This table holds density of states near the Fermi level, change in volume per atom and distance to the site's neighbours for 13 point defects in crystals that contain copper, each obtained from r2SCAN calculations run in the unnamed plane-wave code.

| crystal | crystal structure | defect | DOS within 0.4 eV of the Fermi level (states/eV per atom) | change in volume (%) | mean distance to neighbours (Å) |
|---|---|---|---|---|---|
| CuAsS | Pnma | 25% P | 0.078 | -2.5 | 2.303 |
| Ca2CuO3 | Immm | S-doped, cell of 30 atoms | 0.129 | 6.5 | 2.161 |
| SrCa2Cu3O6 | Cmmm | Cl-doped, cell of 24 atoms | 0.158 | 5.8 | 2.189 |
| CuAg5Sn2 | Pm | 25% Pb | 0.252 | 1.6 | 3.015 |
| ZnCu | R-3m | Ga-doped, cell of 32 atoms | 0.255 | 0.4 | 2.618 |
| Cu2Sb | P4/nmm | 12.5% Pb | 0.286 | 0.7 | 2.828 |
| Al2Cu | I4/mcm | 25% Sb | 0.291 | 11.1 | 3.023 |
| CaCu2O3 | Pmmn | F-doped, cell of 48 atoms | 0.300 | 0.1 | 2.000 |
| SrCu2O3 | Cmmm | 16.7% F | 0.304 | 2.2 | 2.109 |
| Na2TiCuS4 | P-6m2 | 25% Cl | 0.304 | 2.1 | 2.374 |
| MgCu2O3 | Pmmn | 8.33% F | 0.378 | 2.0 | 2.158 |
| LuCu5 | F-43m | Pd-doped, cell of 24 atoms | 0.469 | 0.4 | 2.906 |
| CuPd | CsCl type | 12.5% Pt | 0.751 | 2.2 | 2.649 |

No clear relation between change in volume per atom and density of states near the Fermi level appears in this table. Of all entries, CuPd with 12.5% Pt reaches the highest density of states near the Fermi level (0.751 states/eV per atom), while CuAsS with 25% P has the lowest (0.078 states/eV per atom).